### The band gap, ionisation energy and electron affinity of films with (0001) faces as calculated

For 9 films with (0001) faces, the following table gives the band gap, ionisation energy and electron affinity. These values come from calculations with HSE06@PBE, carried out in GPAW. It should be kept in mind that the geometries come from a prior relaxation with PBEsol.

\begin{tabular}{lrrrrr}
\hline
crystal & crystal structure & film & band gap (eV) & ionisation energy (eV) & electron affinity (eV) \\
\hline
GeO2(0001) & P3\_221 & 19.0 Å & 5.277 & 9.76 & 4.481 \\
SiO2(0001) & – & 9 Å, O at the surface & 5.638 & 9.75 & 4.110 \\
Al2O3(0001) & P3\_121 & 5.5 Å & 5.261 & 8.25 & 2.991 \\
LiNbO3(0001) & R-3 & 4.7 Å & 6.050 & 7.81 & 1.757 \\
AlGaO3(0001) & R-3 & 4.4 Å & 4.561 & 7.20 & 2.640 \\
Sn3N4(0001) & P6\_3/m & 6.9 Å & 0.801 & 6.00 & 5.201 \\
Mg2Pt3O8(0001) & R-3m & 4.8 Å & 3.408 & 5.72 & 2.315 \\
Y2O3(0001) & R-3c & 7.5 Å & 4.276 & 5.41 & 1.131 \\
CaMg2Bi2(0001) & P-3m1 & 7.6 Å & 1.311 & 4.17 & 2.859 \\
\hline
\end{tabular}

Crystals with a higher ionisation energy tend to have a larger band gap as well, although this is a tendency rather than a strict rule. Compare GeO2(0001) with LiNbO3(0001): GeO2(0001) has the higher ionisation energy, 9.76 eV against 7.81 eV, while its band gap of 5.277 eV is smaller than the 6.050 eV of LiNbO3(0001).